# Work function and density of states near the Fermi level of films with (001) faces, calculated values

The table lists the work function and density of states near the Fermi level of 8 films with (001) faces, calculated with PBE+D3(BJ) in GPAW. The structures used here are those obtained from an earlier relaxation with PBEsol.

```
crystal	crystal structure	film	work function (eV)	DOS within 0.2 eV of the Fermi level (states/eV per atom)
Cu2Au(001)	–	11 Å, Au at the surface	5.012	0.3
ZnSnSb2(001)	P-4m2	18.8 Å	4.342	0.3
ZnBeHg2(001)	P2_1	12.6 Å	4.324	0.3
Cu2AuSn(001)	Cmcm	4.4 Å	4.259	0.5
CsO2(001)	I4/mmm	17.9 Å	4.110	2.2
Li2AgSn2(001)	I4_1/amd	14.9 Å	3.889	0.4
Sr2AuC(001)	–	10 Å, Au at the surface	2.865	1.0
Sr4AuHgC2(001)	–	10 Å, Hg at the surface	2.826	1.1
```

- The table shows work function and density of states near the Fermi level moving in opposite directions: where the work function is larger, the density of states near the Fermi level is mostly lower.
- The tendency does not hold for CsO2(001) and Sr2AuC(001). Although CsO2(001) has a larger work function (4.110 eV, against 2.865 eV for Sr2AuC(001)), its density of states near the Fermi level of 2.2 states/eV per atom is higher than the 1.0 states/eV per atom of Sr2AuC(001).
- The largest work function in the table belongs to Cu2Au(001) (5.012 eV). The smallest belongs to Sr4AuHgC2(001) (2.826 eV).